Mean nearest-neighbour distance, minimum direct gap and electron affinity of films with (001) faces

Here are 8 films with (001) faces, with their mean nearest-neighbour distance, minimum direct gap and electron affinity as calculated with PBEsol using the unnamed code.

```
crystal      crystal structure    film  mean nearest-neighbour distance (Å)  minimum direct gap (eV)  electron affinity (eV)
SnO2(001)               rutile   8.0 Å                               2.0062                    0.592                    5.87
CdO(001)              P4_2/mnm   7.2 Å                               2.1026                    0.627                    5.28
PbS(001)             rock salt  14.8 Å                               2.8216                    0.660                    3.63
LaBiO4(001)               C2/c   4.1 Å                               2.1507                    1.355                    4.68
TiO2(001)             I4_1/amd   9.6 Å                               1.9261                    1.828                    4.77
MoPbO4(001)             I4_1/a   9.0 Å                               1.8999                    2.611                    4.46
LiNbO3(001)               C2/c  14.7 Å                               1.8862                    2.767                    3.48
ThGeO4(001)             I4_1/a   8.6 Å                               1.8670                    3.770                    3.02
```

Looking at mean nearest-neighbour distance alone, PbS(001) leads with 2.8216 Å, and ThGeO4(001) trails with 1.8670 Å. As a rule, the mean nearest-neighbour distance falls as the minimum direct gap rises in this table. Not every pair fits. With a minimum direct gap of 0.660 eV, PbS(001) is ahead of SnO2(001) at 0.592 eV, but its mean nearest-neighbour distance of 2.8216 Å is larger than the 2.0062 Å of SnO2(001).